The values of effective electron mass, Young's modulus, Poisson's ratio and Debye temperature in the table come from PBEsol calculations in VASP 6.6.1 on 7 crystals of space group Amm2 that contain oxygen.

```
crystal       electron mass (mₑ)  Young's modulus (GPa)  Poisson's ratio  elastic Debye temperature (K)
WMoO6                        0.4                    167           0.3080                          467.9
BaSiO3                       0.4                    139           0.2589                          448.2
VIn2PO8                      0.5                    116           0.2688                          439.4
BaGeO3                       0.2                     83           0.3092                          314.9
Mg3CdO4                      0.3                     82           0.3725                          394.2
CaZn3O4                      0.2                     69           0.3962                          326.6
Ba2BiSbCl2O4                 0.7                     58           0.2877                          235.1
```

WMoO6 and BaGeO3 have nearly the same Poisson's ratio (0.3080 and 0.3092) but clearly different values of the effective electron mass (0.4 mₑ and 0.2 mₑ). Where the Poisson's ratio is higher, the effective electron mass is usually smaller. An exception is Ba2BiSbCl2O4, whose Poisson's ratio of 0.2877 is higher than that of BaSiO3 (0.2589), while its effective electron mass, 0.7 mₑ, is larger than that of BaSiO3, 0.4 mₑ.